# Calculated mean nearest-neighbour distance, work function and surface energy for films with (010) faces that contain silver

In this exercise we look at 14 films with (010) faces that contain silver. Their mean nearest-neighbour distance, work function and surface energy were calculated with PBE, using VASP, and are listed in the table.

```
crystal         crystal structure   film  mean nearest-neighbour distance (Å)  work function (eV)  surface energy (J/m²)
CuAgS2(010)                P2_1/c  4.7 Å                                2.296                 5.9                  0.355
ZnAg2SnO4(010)               C2/m  4.8 Å                                2.009                 5.2                  0.876
CuAgO2(010)                  C2/m  7.1 Å                                1.939                 5.1                  1.411
Ag2PdO2(010)                 Immm  6.8 Å                                2.147                 5.0                  0.713
CoAgSi2(010)               Pmn2_1  6.5 Å                                2.364                 4.9                  0.963
AgMo4(010)                   Fmmm  6.6 Å                                2.659                 4.6                  2.214
AgBiS(010)                   Pnma  8.8 Å                                2.494                 4.4                  0.285
Al2NiAg(010)                 C2/m  4.3 Å                                2.549                 4.4                  1.323
Al2CuAg(010)                   Cm  8.9 Å                                2.593                 4.4                  0.870
CdAg2Sn(010)               P2_1/m  7.2 Å                                2.962                 4.3                  0.466
Al2CuAg2(010)                Immm  5.9 Å                                2.652                 4.3                  1.077
CoCuAg(010)                P2_1/m  6.7 Å                                2.456                 4.3                  1.188
CdAg2(010)                   Immm  8.3 Å                                2.938                 4.1                  0.785
Ca2AgSi(010)                 Amm2  3.9 Å                                2.775                 2.4                  0.646
```

The mean nearest-neighbour distance ranges from 1.939 Å for CuAgO2(010) to 2.962 Å for CdAg2Sn(010). In most cases, a crystal with a larger mean nearest-neighbour distance has a smaller work function. Compare AgMo4(010) with CoCuAg(010). The mean nearest-neighbour distance of AgMo4(010) is larger (2.659 Å against 2.456 Å), while its work function is larger (4.6 eV against 4.3 eV).